The table below lists the distance to the site's neighbours and change in volume per atom of 6 lithium-doped crystals that contain selenium, calculated with rVV10 in the unnamed code.

```
crystal      crystal structure                      defect  mean distance to neighbours (Å)  change in volume (%)
GaSe                     P-6m2  Li-doped, cell of 32 atoms                            2.487                -0.801
SnSb2Te2Se2                R3m  Li-doped, cell of 28 atoms                            2.581                -1.939
WSe2                  P6_3/mmc  Li-doped, cell of 54 atoms                            2.623                 0.544
PtSe2                CdI2 type  Li-doped, cell of 27 atoms                            2.655                -1.597
InSe                       R3m  Li-doped, cell of 28 atoms                            2.720                -1.819
SnSb4Se7                 P-3m1  Li-doped, cell of 48 atoms                            2.874                -1.592
```

The change in volume per atom ranges from -1.939 % for Li-doped SnSb2Te2Se2 to 0.544 % for Li-doped WSe2. Within this set, knowing the distance to the site's neighbours of a crystal says little about its change in volume per atom.